The following table gives mean nearest-neighbour distance and effective electron mass for each of 8 crystals that contain silver, as calculated at the AM05 level in VASP.

| crystal | structure | mean nearest-neighbour distance (Å) | electron mass (mₑ) |
|---|---|---|---|
| AgHgSCl | Pmma | 2.47 | 0.38 |
| CuAgCl2 | R3m | 2.35 | 0.21 |
| K2VAgTe4 | Fddd | 2.81 | 1.41 |
| LiAgF2 | P3m1 | 1.93 | 0.79 |
| K2Na3Ag3Se4 | Cm | 2.74 | 0.26 |
| NaNb2AgO6 | R3 | 1.99 | 0.97 |
| Mg2Ag2CS | P4mm | 2.23 | 0.14 |
| Na3Tl2Ag3Se4 | Cm | 2.72 | 0.58 |

For these crystals, knowing the effective electron mass says little about the mean nearest-neighbour distance. Of all entries, Mg2Ag2CS shows the smallest effective electron mass, 0.14 mₑ, and K2VAgTe4 the largest, 1.41 mₑ.